The values in the table are not measured but calculated: lattice parameter a and density for 6 crystals of space group P4/mmm that contain rhodium, obtained with r2SCAN in the unnamed plane-wave code. The mean atomic mass is taken from the formula, not computed in the calculations.

| crystal | mean atomic mass (u) | a (Å) | density (g/cm³) |
|---|---|---|---|
| Al3Ni2Rh | 50.2 | 2.9043 | 6.798 |
| Al3Cu2Rh | 51.8 | 2.9907 | 6.598 |
| Al3RhRu2 | 64.3 | 2.9764 | 8.075 |
| Al3RhIr2 | 94.7 | 2.9877 | 11.798 |
| TaRh | 141.9 | 2.8566 | 15.092 |
| AuRh | 149.9 | 2.8022 | 16.033 |

Of the crystals in the table, Al3Cu2Rh has the largest lattice parameter a, 2.9907 Å, and AuRh the smallest, 2.8022 Å. If we order the crystals by lattice parameter a, the density mostly falls along the list. Check Al3RhIr2 and Al3Ni2Rh for yourself. Al3RhIr2 has the larger lattice parameter a (2.9877 Å, against 2.9043 Å for Al3Ni2Rh), yet its density (11.798 g/cm³) is higher than that of Al3Ni2Rh (6.798 g/cm³).